## Comparing longitudinal speed of sound, Young's modulus and mean nearest-neighbour distance across crystals that contain lead

We used SevenNet 0.13.0 with SevenNet-0+D3(BJ) to calculate the longitudinal speed of sound, Young's modulus and mean nearest-neighbour distance of 17 crystals that contain lead. The table shows what came out. The mean atomic mass in the table is not a calculated result, since it follows directly from the formula.

| crystal | structure | longitudinal speed of sound (km/s) | Young's modulus (GPa) | mean nearest-neighbour distance (Å) | mean atomic mass (u) |
|---|---|---|---|---|---|
| ZrAl2PbO6 | P4/mmm | 6.95 | 268 | 1.99 | 44.84 |
| SrTi2PbO6 | Fm-3m | 6.73 | 243 | 2.13 | 48.65 |
| Ba4Zr2HfPbO12 | I4/mmm | 5.97 | 209 | 2.28 | 65.47 |
| SrZr2PbO6 | Cmmm | 6.26 | 205 | 2.22 | 57.33 |
| SrHf2PbO6 | Imm2 | 5.50 | 204 | 2.17 | 74.78 |
| HfSnPb2O6 | C2/m | 5.10 | 181 | 2.18 | 80.76 |
| SiSnPb2O8 | Cmm2 | 5.56 | 181 | 1.94 | 57.43 |
| NbAlPb2O6 | Pmm2 | 5.20 | 173 | 2.03 | 63.03 |
| TaPbSbO6 | F-43m | 5.76 | 164 | 2.08 | 67.32 |
| Sr2SnPbO6 | C2/m | 5.27 | 131 | 2.17 | 59.71 |
| ScTaPb2O6 | Amm2 | 4.45 | 123 | 2.06 | 73.63 |
| HfTiPb2O6 | Amm2 | 4.41 | 106 | 2.03 | 73.68 |
| Al4SnPbO8 | Pm | 4.77 | 85 | 1.84 | 40.13 |
| Ba2Sr4SnPbO2 | P-4m2 | 3.58 | 54 | 2.83 | 98.30 |
| K2GePbO4 | C2 | 3.31 | 38 | 2.08 | 52.75 |
| Cs2GePbCl6 | Fm-3m | 3.21 | 26 | 2.90 | 75.84 |
| CsPbI3 | cubic perovskite | 2.25 | 15 | 3.41 | 144.16 |

- Looking at the Young's modulus, the two ends are ZrAl2PbO6 (268 GPa) and CsPbI3 (15 GPa).
- When we compare the Young's modulus with the longitudinal speed of sound, we see that a higher Young's modulus usually comes with a higher longitudinal speed of sound.
- One case that goes against this is HfSnPb2O6 compared with TaPbSbO6. With a Young's modulus of 181 GPa against 164 GPa, HfSnPb2O6 has the higher Young's modulus, but its longitudinal speed of sound of 5.10 km/s is lower than the 5.76 km/s of TaPbSbO6.
- For the 3 crystals in the table that contain zirconium, the mean Young's modulus comes to 227 GPa. For all the others it is 123 GPa.